For 13 films that contain silicon, we calculated the mean nearest-neighbour distance and surface energy with SevenNet-0, using SevenNet 0.13.0, and collect the results here.

| crystal | crystal structure | film | mean nearest-neighbour distance (Å) | surface energy (J/m²) |
|---|---|---|---|---|
| Sc2Si2O7(110) | C2/m | 10.3 Å | 1.7213 | 0.858 |
| NiPdSiGe(010) | P2_1/m | 3.4 Å | 2.2888 | 0.925 |
| CoSi2(111) | fluorite | 9.2 Å | 2.2923 | 0.897 |
| Ni2Si(010) | Pnma | 7.4 Å | 2.3035 | 1.674 |
| CoNiSiGe(010) | Pmn2_1 | 10.5 Å | 2.3271 | 1.611 |
| PdPtSiGe(010) | P2_1/m | 7.2 Å | 2.4182 | 0.849 |
| LaMn2Si2(101) | I4/mmm | 11.3 Å | 2.4510 | 1.348 |
| Cr2WSi6(001) | C222 | 12.8 Å | 2.4552 | 1.454 |
| LaCoSi(100) | P4/nmm | 10.1 Å | 2.4816 | 1.009 |
| TaSi2(0001) | P6_222 | 6.6 Å | 2.5850 | 1.652 |
| ZrSi(001) | Pnma | 10.6 Å | 2.5896 | 2.112 |
| CaZn2Si2(100) | Imm2 | 8.2 Å | 2.5958 | 0.526 |
| BaSi2(11-20) | P6/mmm | 8.2 Å | 2.7293 | 0.300 |

Within this set, surface energy and mean nearest-neighbour distance appear unrelated. Of all entries, ZrSi(001) has the highest surface energy, at 2.112 J/m², and BaSi2(11-20) the lowest, at 0.300 J/m². For Sc2Si2O7(110) and PdPtSiGe(010), the surface energy barely differs (0.858 J/m², 0.849 J/m²), while the mean nearest-neighbour distance does (1.7213 Å, 2.4182 Å).